Calculations with r2SCAN+rVV10 in VASP supply the band gaps of 7 crystals of space group C2/m, and these values make up the table below. The structures on which these results rest had been relaxed with PBE+D3(BJ) beforehand. The mean atomic mass requires no calculation of the kind described above, since it is fixed by the formula.

```
crystal,mean atomic mass (u),band gap (eV)
NbWSe4,98.77,0.000
Ti2SiTe6,98.82,0.000
GeSn2Se6,87.10,0.212
InTe,121.21,0.347
MgSn2O3,51.62,0.785
GaAuCl4,68.08,1.343
CdHgBr4,105.44,2.175
```

No clear tendency links the band gap with the mean atomic mass in this set of crystals.